This table holds calculated net spin moment per atom, degree of spin polarisation near the Fermi level and density of states near the Fermi level for 15 crystals of space group Pmm2. The method is LDA, and the program is GPAW 26.7.0. All crystal structures had first been relaxed with PBEsol.

| crystal | net moment per atom (μB) | degree of spin polarisation (%) | DOS within 0.2 eV of the Fermi level (states/eV per atom) |
|---|---|---|---|
| FeCo2Pt | 1.52 | 43 | 0.99 |
| MnCoNiPd | 1.45 | 16 | 1.19 |
| Co2NiAg | 0.96 | 71 | 1.21 |
| Co2AgIr | 0.94 | 37 | 1.18 |
| Co3Ni2Pd3 | 0.94 | 74 | 1.23 |
| Co3Ni2Pt3 | 0.91 | 55 | 1.24 |
| KVTeO | 0.59 | 58 | 0.36 |
| Co5CuSn2 | 0.55 | 62 | 1.48 |
| ZrTiCr2N4 | 0.52 | 35 | 0.31 |
| KVSeO | 0.50 | 99 | 0.46 |
| CoCu2Ag | 0.37 | 61 | 0.89 |
| Ba2VMnO6 | 0.34 | 4 | 0.23 |
| In2CoAu4Sn | 0.22 | 61 | 0.84 |
| InCuSn2O6 | 0.02 | 65 | 0.22 |
| GaCuSn2O6 | 0.01 | 40 | 0.17 |

A higher density of states near the Fermi level tends to go with a larger net spin moment per atom. Compare Co5CuSn2 with FeCo2Pt. With 1.48 states/eV per atom, Co5CuSn2 has the higher density of states near the Fermi level (against 0.99 states/eV per atom), yet its net spin moment per atom of 0.55 μB is smaller than the 1.52 μB of FeCo2Pt. Density of states near the Fermi level ranges from 0.17 states/eV per atom for GaCuSn2O6 to 1.48 states/eV per atom for Co5CuSn2. Mean density of states near the Fermi level: 1.14 states/eV per atom for the 9 crystals that contain cobalt, 0.29 states/eV per atom for the rest.